Calculated energy above the bulk, layer spacing and maximum atomic spin moment for sheets that contain iodine

I calculated the energy above the bulk, layer spacing and maximum atomic spin moment for 8 sheets that contain iodine with rev-vdW-DF2, using VASP, and put the results in the table below.

```
crystal        form  energy above the bulk (J/m²)  layer spacing (Å)  max. spin moment of an atom (μB)
MnI2       2 layers                         0.228               6.80                              4.34
MnBi2P2I2  2 layers                         0.277              13.69                              4.07
FeI2       3 layers                         0.252               6.72                              3.36
CrPI       2 layers                         0.440               6.14                              2.38
NiIBr      2 layers                         0.274               6.30                              1.26
NiPbI4     2 layers                         0.231               6.56                              1.25
NiI2       4 layers                         0.254               6.52                              1.20
CoI2       4 layers                         0.298               6.26                              0.91
```

Crystals with a larger layer spacing mostly have a larger maximum atomic spin moment as well, though not in every case. One exception is NiI2 compared with CrPI: the layer spacing of NiI2 is larger (6.52 Å against 6.14 Å), but its maximum atomic spin moment is smaller, at 1.20 μB against 2.38 μB. The largest maximum atomic spin moment here belongs to MnI2, at 4.34 μB. The smallest maximum atomic spin moment belongs to CoI2, at 0.91 μB.